# Crystals that contain sulfur: minimum direct gaps

For 9 crystals that contain sulfur I calculated minimum direct gaps with LDA. The runs were done in FLEUR MaX-R8.1, and the results are in the table. All calculations use structures relaxed previously with PBE+D3(BJ). The mean atomic mass is not a calculated result. It follows directly from the formula.

| crystal | mean atomic mass (u) | minimum direct gap (eV) |
|---|---|---|
| Al4Se3S (P3m1) | 47 | 2.0 |
| SnS2 (I-42d) | 61 | 1.4 |
| AlBiS3 (P3m1) | 66 | 1.5 |
| WMoS4 (Pm) | 68 | 1.6 |
| ZrHfSeS3 (P3m1) | 74 | 1.1 |
| Hf3SnS8 (P2/m) | 76 | 0.9 |
| PtSnSeS3 (P3m1) | 81 | 1.2 |
| Bi2S3 (R-3m) | 103 | 0.4 |
| Bi2Sb2Te3S3 (R3m) | 114 | 0.4 |

For the 3 entries that contain bismuth, the average minimum direct gap comes to 0.8 eV, and for the remainder to 1.4 eV. There is an inverse tendency between mean atomic mass and minimum direct gap. Where the mean atomic mass is higher, the minimum direct gap is mostly smaller. Compare WMoS4 with SnS2: mean atomic mass 68 u against 61 u, so WMoS4 has the higher mean atomic mass. Its minimum direct gap, 1.6 eV, is still larger than the 1.4 eV of SnS2.